**Transverse speed of sound, longitudinal speed of sound and volume per atom for crystals that contain silver**

Listed: 8 crystals that contain silver, with their transverse speed of sound, longitudinal speed of sound and volume per atom from PBEsol calculations in the unnamed code.

| crystal | structure | transverse speed of sound (km/s) | longitudinal speed of sound (km/s) | volume per atom (Å³) |
|---|---|---|---|---|
| AgSi2P3 | Imm2 | 3.322 | 6.344 | 19.089 |
| Al2NiAg | Heusler | 2.524 | 5.457 | 13.739 |
| Ca6Ag6SbAsP4 | P-6 | 2.782 | 4.839 | 20.184 |
| Cu2AgAu | I4/mmm | 1.730 | 4.025 | 14.114 |
| AlGa2Ag3Se6 | C2 | 1.812 | 3.923 | 24.207 |
| CuAg2SeC3S2N3 | Cm | 1.666 | 3.879 | 20.710 |
| Ga2CuAgTe3Se | P1 | 1.933 | 3.771 | 26.833 |
| Cs4AgAu3O4 | Fmm2 | 1.187 | 2.375 | 26.112 |

Longitudinal speed of sound and volume per atom mostly run opposite: a higher longitudinal speed of sound usually means a smaller volume per atom. An exception: the longitudinal speed of sound of AgSi2P3 is higher than that of Al2NiAg (6.344 km/s against 5.457 km/s), but its volume per atom is larger (19.089 Å³ against 13.739 Å³). Range of the volume per atom: from 13.739 Å³ for Al2NiAg to 26.833 Å³ for Ga2CuAgTe3Se. Average volume per atom of the 3 crystals that contain selenium: 23.917 Å³. Of the others: 18.648 Å³.